The table collects the calculated outward shift of the neighbours, maximum shift of a host atom and defect formation energy of 16 point defects in crystals that contain tantalum, obtained with SevenNet-l3i5 as implemented in SevenNet 0.13.0.

| crystal | crystal structure | defect | mean outward shift of neighbours (Å) | max. shift of a host atom (Å) | defect formation energy (eV) |
|---|---|---|---|---|---|
| TaNbW2 | P2/m | Nb vacancy, cell of 31 atoms | -0.1 | 0.126 | 2.562 |
| TaNb3AsP3 | Pmm2 | Nb vacancy (next to 4 As and 2 P), cell of 31 atoms | -0.1 | 0.132 | 2.145 |
| NaLiTa2O6 | R3 | Ta-on-Li antisite, cell of 40 atoms | -0.1 | 0.242 | 3.752 |
| TaNbGa6 | C2/m | Ga vacancy (next to 8 Ga, 1 Nb and 3 Ta), cell of 23 atoms | -0.1 | 0.185 | 1.050 |
| Y2TaNbO8 | C2 | Nb-on-Y antisite (site 1 of 2), cell of 24 atoms | -0.1 | 0.103 | 5.579 |
| TaRuSb | half-Heusler | Ta-on-Sb antisite, cell of 24 atoms | -0.1 | 0.057 | 1.582 |
| LuScTa2O8 | C2 | O vacancy (site 2 of 4), cell of 23 atoms | 0.0 | 0.186 | 6.248 |
| TaNbVN3 | P3m1 | Ta-on-V antisite, cell of 24 atoms | 0.0 | 0.058 | -1.493 |
| TaNb3P4 | C2 | Nb-on-Ta antisite, cell of 32 atoms | 0.0 | 0.016 | -0.119 |
| LiTaO3 | R3c | Li vacancy, cell of 39 atoms | 0.1 | 0.128 | 4.602 |
| Li3TaO4 | I-43m | O vacancy (next to 5 Li and 1 Ta), cell of 31 atoms | 0.1 | 0.236 | 6.622 |
| TaAlO4 | C2/m | Ta-on-Al antisite, cell of 36 atoms | 0.1 | 0.340 | 2.973 |
| TaNbO5 | Immm | Ta vacancy, cell of 41 atoms | 0.2 | 0.633 | 16.648 |
| TaSi4C5 | P3m1 | Si vacancy (site 2 of 4), cell of 39 atoms | 0.2 | 0.226 | 5.802 |
| LaTaO4 | C2/c | La vacancy, cell of 23 atoms | 0.2 | 0.744 | 12.334 |
| Ta2O5 | Pbam | O vacancy (site 2 of 3), cell of 27 atoms | 0.6 | 0.878 | 5.914 |

A broad positive relation between maximum shift of a host atom and defect formation energy is seen: the crystals with a larger maximum shift of a host atom mostly show a higher defect formation energy. The tendency does not hold for the Ga vacancy in TaNbGa6 and the Nb-on-Y antisite in Y2TaNbO8. With a maximum shift of a host atom of 0.185 Å, the Ga vacancy in TaNbGa6 exceeds the Nb-on-Y antisite in Y2TaNbO8 (0.103 Å), but its defect formation energy, 1.050 eV, is lower than that of the Nb-on-Y antisite in Y2TaNbO8, 5.579 eV. The defect formation energy is highest for the Ta vacancy in TaNbO5 (16.648 eV) and lowest for the Ta-on-V antisite in TaNbVN3 (-1.493 eV). Neutral defects are assumed throughout, and atoms added or removed are taken from or given to the pure elements.